We worked through 15 crystals that contain magnesium in GPAW, computing the mean nearest-neighbour distance and band gap of each with LDA, and the results went into the table below.

| crystal | structure | mean nearest-neighbour distance (Å) | band gap (eV) |
|---|---|---|---|
| Mg3As2 | P-3m1 | 2.634 | 0.84 |
| Mg2SnS3 | P-3m1 | 2.631 | 0.85 |
| MgZn2S3 | P3m1 | 2.307 | 2.31 |
| MgHgTe2 | R3m | 2.763 | 0.32 |
| Mg4TeSe3 | P-43m | 2.578 | 2.03 |
| MgI2 | P6_3mc | 2.879 | 3.17 |
| MgPb2Se3 | P-3m1 | 2.875 | 0.15 |
| Mg2GaAuS4 | I-42m | 2.338 | 1.46 |
| MgIn3 | Cu3Au type | 3.177 | 0.00 |
| MgF2 | rutile | 1.952 | 7.06 |
| Mg2AgAu | Heusler | 2.791 | 0.00 |
| Mg3SeS2 | P3m1 | 2.439 | 2.66 |
| MgCu2SiS4 | I-42m | 2.203 | 1.74 |
| YMg | CsCl type | 3.206 | 0.00 |
| BaMg2Sb2 | P-3m1 | 2.971 | 0.75 |

As a tendency rather than a strict rule, the crystals with the larger mean nearest-neighbour distances had the smaller band gaps. An exception we marked was MgI2. Its mean nearest-neighbour distance of 2.879 Å was larger than the 2.631 Å of Mg2SnS3, but its band gap of 3.17 eV came out larger than the 0.85 eV of Mg2SnS3. With almost equal mean nearest-neighbour distances (2.879 Å for MgI2, 2.875 Å for MgPb2Se3), the two still differed clearly in band gap, 3.17 eV against 0.15 eV.